# Calculated surface energy and band gap for films with (100) faces that contain lithium

We calculated surface energy and band gap for 7 films with (100) faces that contain lithium. All values come from PBEsol calculations carried out in VASP.

| crystal | crystal structure | film | surface energy (J/m²) | band gap (eV) |
|---|---|---|---|---|
| CaLi2(100) | I4/mmm | 13.3 Å | 0.54 | 0.00 |
| Li2CrF6(100) | P4_2/mnm | 9.1 Å | 0.89 | 0.00 |
| LiLaBi2(100) | P4/nmm | 6.8 Å | 0.96 | 0.00 |
| LiAg3(100) | I4/mmm | 8.0 Å | 1.01 | 0.00 |
| Li2SnO3(100) | Cmc2_1 | 10.1 Å | 0.60 | 2.29 |
| Li2ScInO4(100) | I-4m2 | 6.4 Å | 0.86 | 2.59 |
| CaLi2GeO4(100) | I-42m | 7.7 Å | 1.06 | 3.43 |

Among these crystals, CaLi2GeO4(100) has the highest surface energy, 1.06 J/m², and CaLi2(100) has the lowest, 0.54 J/m². Knowing the band gap of a crystal in this set says little about its surface energy.